## Computed density of states near the Fermi level and work function of films that contain platinum

Listed here are 9 films that contain platinum with their density of states near the Fermi level and work function. These are calculated values, obtained with r2SCAN in VASP, not measurements. All structures were first relaxed with PBE. Only then were the listed properties calculated, with a different method.

| crystal | crystal structure | film | DOS within 0.2 eV of the Fermi level (states/eV per atom) | work function (eV) |
|---|---|---|---|---|
| VPt2(001) | Immm | 12.6 Å | 1.1 | 5.249 |
| HgPtPb4(100) | I422 | 7.6 Å | 0.5 | 3.868 |
| MnPtSb(110) | half-Heusler | 4.4 Å | 0.7 | 4.493 |
| NiPtRu2(110) | P4mm | 3.8 Å | 1.4 | 5.172 |
| Ni3Pd2PtSi3(010) | Amm2 | 15.9 Å | 0.3 | 4.747 |
| NbAl3Pt2(110) | Pmc2_1 | 11.2 Å | 0.5 | 4.534 |
| Fe3Pt(111) | Cu3Au type | 6.5 Å | 1.1 | 4.878 |
| PtW(001) | Pmma | 10.0 Å | 0.8 | 5.200 |
| ZrPtGe2(100) | Pmn2_1 | 6.2 Å | 0.4 | 4.435 |

Among these crystals the density of states near the Fermi level is highest for NiPtRu2(110) and lowest for Ni3Pd2PtSi3(010), with values of 1.4 states/eV per atom and 0.3 states/eV per atom. Broadly, the density of states near the Fermi level follows the work function: a larger work function mostly goes with a higher density of states near the Fermi level. One exception is Ni3Pd2PtSi3(010). Its work function is larger than that of HgPtPb4(100) (4.747 eV against 3.868 eV), yet its density of states near the Fermi level is lower (0.3 states/eV per atom against 0.5 states/eV per atom). Although the work function of NiPtRu2(110) (5.172 eV) is close to that of PtW(001) (5.200 eV), their densities of states near the Fermi level are well apart, at 1.4 states/eV per atom and 0.8 states/eV per atom.